Listed below are 11 crystals of space group R3m with their elastic constant C13 and volume per atom. All values were computed with MACE-MPA-0+D3(BJ) using MACE.

```
crystal,C13 (GPa),volume per atom (Å³)
Y2ScInN4,91.21,13.20
Sn4SeS7,28.29,23.11
Al4GaSb4P,39.79,26.86
Ga2TeSe,15.60,26.96
KGdTeSe,18.89,31.76
YSc3InN5,95.81,12.15
MgZn3CdSe5,35.98,24.60
YSc2InN4,92.97,12.36
In5SbAs2P2,38.40,28.63
Sb4Te3S3,25.76,27.54
Al2SbAs,45.62,25.49
```

The table shows a broad inverse relation between volume per atom and elastic constant C13: a larger volume per atom usually accompanies a lower elastic constant C13. The trend does not hold for Al4GaSb4P relative to Sn4SeS7: volume per atom 26.86 Å³ against 23.11 Å³, elastic constant C13 39.79 GPa against 28.29 GPa. The crystal with the larger volume per atom thus has the higher elastic constant C13. Comparison of In5SbAs2P2 with Ga2TeSe gives a further exception. For volume per atom, In5SbAs2P2 gives 28.63 Å³ and Ga2TeSe gives 26.96 Å³, so In5SbAs2P2 has the larger volume per atom. For elastic constant C13, In5SbAs2P2 gives 38.40 GPa and Ga2TeSe gives 15.60 GPa, so the elastic constant C13 of In5SbAs2P2 is higher.